The table lists minimum direct gap, density and mean nearest-neighbour distance for 8 crystals of four elements. All values were calculated with PBEsol+U in Quantum ESPRESSO.

| crystal | structure | minimum direct gap (eV) | density (g/cm³) | mean nearest-neighbour distance (Å) |
|---|---|---|---|---|
| LaTaGe2O8 | I-4m2 | 3.1 | 6.50 | 1.8436 |
| GaIn2Cu3O6 | P-3m1 | 1.5 | 6.36 | 1.9151 |
| AlIn2Cu3O6 | P-3m1 | 1.7 | 6.07 | 1.9109 |
| LaTi2TaO8 | I-4m2 | 2.8 | 5.75 | 1.8884 |
| AlCdSbSe | R3m | 0.4 | 4.97 | 2.5451 |
| Al3CuAs2Se2 | P-4m2 | 1.2 | 4.22 | 2.4315 |
| Zn2BeSeS2 | P3m1 | 2.0 | 4.19 | 2.2341 |
| MgZnSeS | P3m1 | 1.7 | 3.71 | 2.4193 |

Mostly, the minimum direct gap is smaller in crystals whose mean nearest-neighbour distance is larger. Against the trend, Zn2BeSeS2 has a larger mean nearest-neighbour distance than AlIn2Cu3O6, 2.2341 Å against 1.9109 Å, and a minimum direct gap that is larger, 2.0 eV against 1.7 eV. Of all entries, LaTaGe2O8 shows the largest minimum direct gap (3.1 eV) and AlCdSbSe the smallest (0.4 eV).